## Calculated work function and density of states near the Fermi level for single layers that contain selenium

Listed here are 20 single layers that contain selenium together with their work function and density of states near the Fermi level, each obtained from an r2SCAN calculation in VASP 6.6.1. The crystal structures used here had been relaxed beforehand with PBEsol.

| crystal | work function (eV) | DOS within 0.2 eV of the Fermi level (states/eV per atom) |
|---|---|---|
| VSe2 | 5.093 | 0.8 |
| Nb2Se3S | 5.741 | 0.7 |
| NbWSe4 | 5.479 | 0.5 |
| MnFeP2Se6 | 5.064 | 0.5 |
| Ta3Se4S2 | 4.866 | 0.5 |
| SrSbSe2Br | 4.678 | 0.4 |
| VSnSe2S2 | 5.878 | 0.3 |
| HfTaSe4 | 4.880 | 0.3 |
| GaSbTe2Se | 4.976 | 0.3 |
| GaSbSe3 | 5.289 | 0.3 |
| WSnSe2S2 | 5.434 | 0.3 |
| ReSeS | 4.527 | 0.3 |
| Mo3Se2S4 | 5.448 | 0.2 |
| InSbSe3 | 5.529 | 0.2 |
| HfGe3Se6S2 | 5.932 | 0.2 |
| Ta2SnSe2S4 | 5.353 | 0.2 |
| Cd2TeSe | 4.706 | 0.2 |
| TiSnSe3S | 5.860 | 0.2 |
| ZrSnSe4 | 6.019 | 0.2 |
| Hf4Te4SeS3 | 4.662 | 0.1 |

Whatever the work function, the density of states near the Fermi level varies without any evident dependence on it in this set. Taking only the 5 crystals that contain tin, the work function averages 5.709 eV, whereas the others average 5.125 eV.